Computed formation energy, shear modulus and transverse speed of sound for crystals that contain hafnium

The table below holds the formation energy, shear modulus and transverse speed of sound of 11 crystals that contain hafnium, obtained from SevenNet-0 calculations performed in SevenNet 0.13.0.

| crystal | formation energy (eV/atom) | shear modulus (GPa) | transverse speed of sound (km/s) |
|---|---|---|---|
| ZrHfW3Mo (R3m) | -0.275 | 44.5 | 1.805 |
| HfTiNbN3 (P3m1) | -1.522 | 87.0 | 3.066 |
| HfN (zinc blende) | -1.524 | 32.6 | 1.736 |
| Zr2HfN3 (P2/m) | -1.738 | 98.4 | 3.268 |
| ZrHfTiN3 (Imm2) | -1.756 | 107.7 | 3.497 |
| ZrHf2TiN4 (R3m) | -1.764 | 102.1 | 3.175 |
| Hf2N2O (I4/mmm) | -2.225 | 26.3 | 1.855 |
| HfNF (Pmn2_1) | -2.498 | 51.0 | 2.457 |
| HfGeO4 (P2_1) | -2.526 | 18.3 | 2.321 |
| HfSnO4 (Cmmm) | -2.630 | 85.1 | 3.283 |
| Y4ZrHfO10 (Amm2) | -3.549 | 47.1 | 3.036 |

At the extremes of transverse speed of sound lie ZrHfTiN3, with 3.497 km/s, and HfN, with 1.736 km/s. A higher shear modulus mostly goes with a higher transverse speed of sound.

The trend does not hold for ZrHfW3Mo and HfGeO4. Although the shear modulus of ZrHfW3Mo is higher (44.5 GPa versus 18.3 GPa), its transverse speed of sound, 1.805 km/s, is lower than that of HfGeO4, 2.321 km/s. Likewise, ZrHf2TiN4 combines a higher shear modulus than HfSnO4 (102.1 GPa vs. 85.1 GPa) with a lower transverse speed of sound (3.175 km/s vs. 3.283 km/s). The mean transverse speed of sound is 3.246 km/s among the 3 crystals that contain titanium and 2.470 km/s among the others.